Crystals of the CdI2 type, calculated density and maximum zone-centre phonon frequency without LO shift

The following values of density and maximum zone-centre phonon frequency without LO shift were calculated for 9 crystals of the CdI2 type with vdW-DF-C09, using SIESTA.

\begin{tabular}{lrr}
\hline
crystal & density (g/cm³) & max. phonon at Γ, no LO shift (cm⁻¹) \\
\hline
Cu2Ir & 14.070 & 256 \\
Cu2Rh & 10.328 & 256 \\
HfSe2 & 7.641 & 219 \\
NbTe2 & 7.319 & 258 \\
VTe2 & 6.813 & 263 \\
SnSe2 & 6.020 & 234 \\
SiTe2 & 5.665 & 301 \\
TiSe2 & 5.437 & 308 \\
NbS2 & 4.724 & 402 \\
\hline
\end{tabular}

At 14.070 g/cm³, the density of Cu2Ir is the highest in the set. That of NbS2, 4.724 g/cm³, is the lowest. As a rule, though with exceptions, the crystals with a higher maximum zone-centre phonon frequency without LO shift have a lower density. The tendency does not hold for Cu2Ir and HfSe2. The maximum zone-centre phonon frequency without LO shift of Cu2Ir is higher, 256 cm⁻¹ against 219 cm⁻¹, but its density, 14.070 g/cm³, is higher than that of HfSe2, 7.641 g/cm³. Cu2Ir and NbTe2 match closely in maximum zone-centre phonon frequency without LO shift (256 cm⁻¹, 258 cm⁻¹) but not in density (14.070 g/cm³, 7.319 g/cm³).